## Crystals that contain sulfur: Debye temperature and band gap

Here you will find 7 crystals that contain sulfur, each with its Debye temperature and band gap. None of these values are measured. They come from PBE calculations run in CP2K 2026.2.

```
crystal  structure  elastic Debye temperature (K)  band gap (eV)
Pb3Se2S      P-3m1                            207           0.30
Pb3SeS2      P-3m1                            218           0.46
ZnHgS2         R3m                            223           0.31
PtS       P4_2/mmc                            235           0.17
LiInS       P4/mmm                            254           0.00
YPbPS       P4/mmm                            301           0.00
ZnS      rock salt                            394           0.00
```

As a rule, the Debye temperature is lower where the band gap is larger. This is a tendency, not a strict law. Compare Pb3SeS2 with Pb3Se2S. Although Pb3SeS2 has the larger band gap (0.46 eV, against 0.30 eV), its Debye temperature of 218 K is higher than the 207 K of Pb3Se2S.